Crystals that contain tin: elastic constant C33, mean nearest-neighbour distance, elastic constant C12 and Young's modulus

Calculated values of elastic constant C33, mean nearest-neighbour distance, elastic constant C12 and Young's modulus are reported here for 13 crystals that contain tin. All calculations used PET-MAD-S 1.6 as implemented in UPET 0.3.1.

| crystal | structure | C33 (GPa) | mean nearest-neighbour distance (Å) | C12 (GPa) | Young's modulus (GPa) |
|---|---|---|---|---|---|
| MgSn2Sb2 | R-3m | 55.8 | 2.970 | 25.6 | 59 |
| La2Au2GeSn | P3m1 | 72.5 | 2.868 | 59.5 | 80 |
| AgAuSn | R3m | 136.2 | 2.850 | 60.4 | 43 |
| AgPdSnSb | P3m1 | 118.7 | 2.746 | 71.7 | 36 |
| Sn4Te3SeS4 | R3m | 60.9 | 2.695 | 30.6 | 43 |
| ZnIrRuSn | P4mm | 314.2 | 2.660 | 140.0 | 228 |
| Ge4Sn2Pb3C | R3m | 97.5 | 2.562 | 37.8 | 60 |
| Ge7Sn | P3m1 | 122.3 | 2.487 | 36.9 | 82 |
| Ge9Sn | R3m | 114.5 | 2.478 | 35.9 | 82 |
| Si4GeSn | P3m1 | 153.6 | 2.415 | 45.4 | 106 |
| Ba2ZrSnO6 | P4/mmm | 310.8 | 2.246 | 75.1 | 249 |
| Hf2GeSnC2 | P3m1 | 185.7 | 2.219 | 78.9 | 98 |
| Si2Ge2SnC | P3m1 | 190.0 | 2.186 | 51.7 | 135 |

Where the elastic constant C33 is higher, the Young's modulus is usually higher too. AgAuSn and La2Au2GeSn do not follow this tendency. AgAuSn has the higher elastic constant C33 (136.2 GPa against 72.5 GPa), but its Young's modulus is lower (43 GPa against 80 GPa). The comparison of AgPdSnSb with MgSn2Sb2 runs against the tendency too: elastic constant C33 is 118.7 GPa for AgPdSnSb and 55.8 GPa for MgSn2Sb2, so AgPdSnSb has the higher elastic constant C33, but Young's modulus is 36 GPa for AgPdSnSb and 59 GPa for MgSn2Sb2, which makes it lower for AgPdSnSb. The Young's modulus ranges from 36 GPa for AgPdSnSb to 249 GPa for Ba2ZrSnO6.